The table lists the volume per atom, c-axis product of resistivity and mean free path, c-axis phonon-limited resistivity at 300 K and Drude plasma energy of 7 crystals that contain tantalum, calculated with PBEsol in the unnamed code.

```
crystal   structure  volume per atom (Å³)  c-axis product of resistivity and mean free path (×10⁻¹⁶ Ω m²)  c-axis phonon-limited resistivity at 300 K (μΩ cm)  Drude plasma energy (eV)
TaNbCN          R3m                10.832                                                          18.057                                                  42                     7.064
TaAlCoNi       P4mm                12.595                                                          19.634                                                  25                     4.829
ZrTaCN          R3m                11.430                                                          12.944                                                  21                     6.781
TiTaC2          R3m                13.315                                                          12.972                                                  18                     4.401
TaSiGe         I4mm                15.130                                                          16.013                                                  12                     5.673
TaW          P4/mmm                16.545                                                           9.319                                                  12                     7.013
TaW2      CdI2 type                16.205                                                           8.532                                                   4                     7.396
```

The c-axis phonon-limited resistivity at 300 K ranged from 4 μΩ cm for TaW2 to 42 μΩ cm for TaNbCN. On the whole, the c-axis phonon-limited resistivity at 300 K and the volume per atom moved in opposite directions: crystals whose c-axis phonon-limited resistivity at 300 K was higher mostly had a smaller volume per atom. The trend was broken by TaAlCoNi and ZrTaCN: although the c-axis phonon-limited resistivity at 300 K was higher for TaAlCoNi (25 μΩ cm) than for ZrTaCN (21 μΩ cm), the volume per atom of TaAlCoNi was larger, at 12.595 Å³ against 11.430 Å³. The mean c-axis phonon-limited resistivity at 300 K was 27 μΩ cm among the 3 crystals that contain carbon and 13 μΩ cm among those that did not.